Density, formation energy and minimum direct gap of crystals of space group Pmm2

The table below lists 16 crystals of space group Pmm2 with their density, formation energy and minimum direct gap. All values were calculated with r2SCAN in the unnamed code.

| crystal | density (g/cm³) | formation energy (eV/atom) | minimum direct gap (eV) |
|---|---|---|---|
| Cs2Ba2Br3Cl3 | 3.208 | −2.48 | 4.847 |
| CaTi2PbO6 | 5.619 | −2.98 | 3.189 |
| ZrHf2Pb3O9 | 9.329 | −2.74 | 3.091 |
| ZrHfTi2O8 | 6.490 | −3.42 | 2.700 |
| HfTi2Pb3O9 | 8.585 | −2.61 | 2.627 |
| TaAlPb2O6 | 9.737 | −2.42 | 2.062 |
| Ta2NbVO10 | 6.559 | −2.78 | 1.926 |
| Al2Ga4AsP5 | 3.753 | −0.58 | 1.884 |
| ZrHf2GeO8 | 8.220 | −3.10 | 1.604 |
| Al2In4AsP5 | 4.235 | −0.48 | 1.560 |
| Zr3TiS8 | 3.287 | −1.64 | 1.380 |
| Cd4SeS3 | 4.949 | −0.81 | 1.330 |
| B2SbAs | 5.723 | 0.17 | 0.796 |
| Sr2VInS6 | 3.570 | −1.37 | 0.683 |
| Al2B4AsP5 | 3.080 | −0.30 | 0.368 |
| Ga2SbAs | 5.428 | −0.31 | 0.350 |

B2SbAs has the highest formation energy of all entries (0.17 eV/atom), while ZrHfTi2O8 has the lowest (−3.42 eV/atom). In most cases, the crystal with the higher formation energy has the smaller minimum direct gap. Cs2Ba2Br3Cl3 and ZrHf2GeO8 go against this tendency. With a formation energy of −2.48 eV/atom, Cs2Ba2Br3Cl3 is above ZrHf2GeO8 (−3.10 eV/atom), while the minimum direct gap of Cs2Ba2Br3Cl3, 4.847 eV, is larger than that of ZrHf2GeO8, 1.604 eV. The 5 crystals that contain arsenic have a mean formation energy of −0.30 eV/atom, while the others average −2.40 eV/atom.